**Mean nearest-neighbour distance and net spin moment per atom for a set of crystals of three elements**

We start with a table of 17 crystals of three elements. Its columns show the mean nearest-neighbour distance and net spin moment per atom, each calculated with Quantum ESPRESSO 7.5 at the LDA level.

| crystal | structure | mean nearest-neighbour distance (Å) | net moment per atom (μB) |
|---|---|---|---|
| CrNiO4 | Cmcm | 1.6914 | 0.259 |
| TiVO4 | Cm | 1.8107 | 0.167 |
| MnCo2O4 | spinel | 1.8956 | 0.000 |
| TiNbO4 | P-4m2 | 1.9545 | 0.119 |
| CdNiF4 | P4/mmm | 2.1666 | 0.000 |
| CoNiSi | half-Heusler | 2.2681 | 0.319 |
| MnCoSi | Pnma | 2.2691 | 0.829 |
| Mn3SeS2 | Immm | 2.3908 | 1.851 |
| In2Fe4Co | R-3m | 2.4201 | 1.369 |
| MnFeGe2 | P6/mmm | 2.4262 | 0.652 |
| Fe4Co3Pd | Im-3m | 2.4458 | 2.059 |
| HfCoSi | half-Heusler | 2.4562 | 0.134 |
| TiMnCo2 | Heusler | 2.4592 | 1.197 |
| Mn4Ni3Pd | Im-3m | 2.4755 | 0.000 |
| Co3Ni3Pt2 | P-4m2 | 2.5142 | 0.965 |
| In2CoNi | P4/mmm | 2.6380 | 0.110 |
| CoAu6Si | P4/mmm | 2.7734 | 0.000 |

Although Mn3SeS2 and MnFeGe2 are almost level in mean nearest-neighbour distance (2.3908 Å against 2.4262 Å), the net spin moment per atom of Mn3SeS2 is 1.851 μB and that of MnFeGe2 is 0.652 μB. Knowing the mean nearest-neighbour distance of a crystal in this table tells us little about its net spin moment per atom. Splitting the table in two is useful here: the 3 crystals that contain iron average 1.360 μB in net spin moment per atom, and the others average 0.425 μB.